# Crystals with the half-Heusler structure: bulk modulus, Debye temperature and elastic constant C44

For 12 crystals with the half-Heusler structure, the bulk modulus, Debye temperature and elastic constant C44 were calculated with PBEsol, using the unnamed plane-wave code. The values are given in the table below.

```
crystal  bulk modulus (GPa)  elastic Debye temperature (K)  C44 (GPa)
MgZnSn                55.09                          258.7         28
ScAuSn               101.67                          277.8         61
ScPtSb               125.16                          299.1         67
HfNiGe               157.77                          380.9         93
VFeSb                178.75                          376.7         48
ScNiSb               115.38                          410.9         71
YPdBi                 88.18                          244.5         43
ScPdSb               111.37                          320.2         60
LaPtBi                88.40                          201.0         30
ThNiSn               109.60                          268.8         35
HfRhBi               139.96                          252.1         55
CoPtSi               221.56                          367.3         61
```

Of the crystals listed, CoPtSi has the highest bulk modulus, at 221.56 GPa, and MgZnSn the lowest, at 55.09 GPa. For most entries, a higher Debye temperature is accompanied by a higher bulk modulus. ScAuSn and HfRhBi run against this tendency. Although ScAuSn has the higher Debye temperature (277.8 K, compared with 252.1 K for HfRhBi), its bulk modulus of 101.67 GPa is lower than the 139.96 GPa of HfRhBi. The mean bulk modulus is 88.79 GPa among the 3 crystals that contain tin and 136.28 GPa among those that do not.